# Calculated density, mean nearest-neighbour distance, minimum optical phonon frequency and density of states near the Fermi level of crystals of space group P6_3/mmc

Here we compare 9 crystals of space group P6_3/mmc. For each, the table gives the density, mean nearest-neighbour distance, minimum optical phonon frequency and density of states near the Fermi level. These were calculated with r2SCAN, using the unnamed plane-wave code.

```
crystal  density (g/cm³)  mean nearest-neighbour distance (Å)  min. optical phonon at Γ (cm⁻¹)  DOS within 0.2 eV of the Fermi level (states/eV per atom)
Hf2SnC              11.7                                2.475                               53                                                      0.350
Ni3Sb                9.8                                2.566                              104                                                      0.739
MoN                  9.1                                2.156                              114                                                      0.354
Nb2InC               8.2                                2.402                               68                                                      0.428
Nb2GeC               7.8                                2.338                              104                                                      0.335
Zr2RuSi              6.8                                2.724                               66                                                      0.811
La2Sn                6.8                                3.340                              -55                                                      1.630
LiAgGe               6.2                                2.692                               31                                                      0.296
Sc2In                4.9                                2.987                               72                                                      1.293
```

Crystals with a larger mean nearest-neighbour distance mostly have a higher density of states near the Fermi level as well. This is a tendency, not a strict rule. An exception appears with LiAgGe and MoN. Of the two, LiAgGe has the larger mean nearest-neighbour distance: 2.692 Å versus 2.156 Å. Its density of states near the Fermi level, however, is lower: 0.296 states/eV per atom versus 0.354 states/eV per atom. Of all crystals in the table, La2Sn has the largest mean nearest-neighbour distance, at 3.340 Å. The smallest mean nearest-neighbour distance belongs to MoN, at 2.156 Å. In the phonon table, a negative frequency stands for an imaginary one. An imaginary frequency means that the structure is not stable in this form.